# Sheets that contain bromine: mean nearest-neighbour distance, maximum atomic spin moment and band gap

The table lists the mean nearest-neighbour distance, maximum atomic spin moment and band gap of 6 sheets that contain bromine. All values were calculated with PBE+D3(BJ) in VASP 6.6.1.

| crystal | form | mean nearest-neighbour distance (Å) | max. spin moment of an atom (μB) | band gap (eV) |
|---|---|---|---|---|
| VAsBr | parallel, As over a hollow | 2.5063 | 0.744 | 0.00 |
| Ni2PBr2Cl | 2 layers | 2.3428 | 0.784 | 0.00 |
| VBrClO | single layer | 2.1346 | 1.056 | 0.00 |
| NiBr2 | 2 layers | 2.5306 | 1.369 | 0.68 |
| NiBrCl | 2 layers | 2.4430 | 1.407 | 0.41 |
| GdYBr6 | single layer | 2.8039 | 6.766 | 2.35 |

The mean band gap is 0.14 eV among the 3 crystals that contain chlorine and 1.01 eV among the others. Crystals with a larger maximum atomic spin moment tend to have a larger band gap as well. The tendency does not hold for NiBrCl and NiBr2. With 1.407 μB, NiBrCl has a larger maximum atomic spin moment than NiBr2 (1.369 μB), while its band gap, 0.41 eV, is smaller than that of NiBr2 (0.68 eV).